Formation energy and density of states near the Fermi level in crystals of two elements

What follows is a table of 15 crystals of two elements. For each, the formation energy and density of states near the Fermi level come from calculations with LDA, carried out in VASP.

| crystal | structure | formation energy (eV/atom) | DOS within 0.2 eV of the Fermi level (states/eV per atom) |
|---|---|---|---|
| Al3Cu4 | I4/mmm | -0.179 | 0.19 |
| Cu2Ge | P-62m | 0.155 | 0.28 |
| In2Cd | antifluorite | 0.041 | 0.37 |
| BiSb6 | C2/m | 0.030 | 0.50 |
| CoP | NiAs type | -0.680 | 0.51 |
| TaMo4 | Fmmm | -0.062 | 0.52 |
| AlMo | WC type | -0.078 | 0.64 |
| MoAs2 | I4/mmm | -0.038 | 0.68 |
| RuW7 | Im-3m | 0.087 | 0.72 |
| Na2Cl3 | R-3c | -1.378 | 0.78 |
| RhRu2 | C2/c | -0.003 | 0.83 |
| MgPd3 | Cu3Au type | -0.476 | 0.91 |
| Ag2Cl3 | R-3c | -0.537 | 0.97 |
| Hf5Nb3 | Pm | 0.154 | 1.16 |
| MnNi2 | CdI2 type | 0.014 | 1.64 |

Of all the crystals in the table, MnNi2 has the highest density of states near the Fermi level, at 1.64 states/eV per atom, and Al3Cu4 has the lowest, at 0.19 states/eV per atom. The formation energy does not appear to follow the density of states near the Fermi level in any clear way for this set of crystals.